## Computed volume per atom, bulk modulus and density for crystals that contain molybdenum

The table below lists the volume per atom, bulk modulus and density of 17 crystals that contain molybdenum, all of which were calculated with PBEsol in the unnamed plane-wave code.

| crystal | volume per atom (Å³) | bulk modulus (GPa) | density (g/cm³) |
|---|---|---|---|
| Nb2V3Mo (R-3m) | 15.239 | 210.56 | 7.9 |
| Ti3Rh2Mo (P4/mmm) | 14.712 | 200.71 | 8.4 |
| NbCo2Mo (Cmmm) | 13.005 | 252.18 | 9.8 |
| TiTa8NbMo2 (P-1) | 17.119 | 205.66 | 14.4 |
| TiMo3N2 (Imm2) | 11.665 | 287.23 | 8.6 |
| V2FeMo (Heusler) | 12.618 | 248.54 | 8.3 |
| NbMoSi (Fmmm) | 15.051 | 228.06 | 8.0 |
| ReMoS6 (P4/m) | 20.180 | 125.14 | 4.9 |
| W2MoSi4Ge2 (Fmm2) | 13.853 | 214.01 | 9.6 |
| MoTeS (F-43m) | 21.729 | 62.21 | 6.5 |
| AlRu2Mo3 (P4/mmm) | 14.521 | 245.04 | 9.9 |
| Ti3Mo3C2N4 (P-3m1) | 9.951 | 311.11 | 7.1 |
| AgIrWMo (Pmm2) | 15.079 | 281.25 | 16.0 |
| TaMo3N4 (P-6m2) | 10.018 | 374.22 | 10.9 |
| WMoSiGe (Pmm2) | 15.098 | 213.03 | 10.5 |
| AgMo (R-3m) | 15.818 | 195.22 | 10.7 |
| Ta5Mo3N8 (Amm2) | 10.220 | 365.60 | 13.2 |

At the upper end of the bulk modulus values stands TaMo3N4 with 374.22 GPa, and at the lower end stands MoTeS with 62.21 GPa. The bulk modulus and the volume per atom broadly move in opposite directions, so that crystals whose bulk modulus is higher usually have a smaller volume per atom. Not all crystals follow the trend, as AgIrWMo and W2MoSi4Ge2 show. The bulk modulus is higher for AgIrWMo (281.25 GPa versus 214.01 GPa), but the volume per atom of AgIrWMo, 15.079 Å³, is larger than that of W2MoSi4Ge2, 13.853 Å³. Splitting the table into the 4 crystals that contain nitrogen and the rest, we obtain mean bulk modulus values of 334.54 GPa and 206.28 GPa, respectively.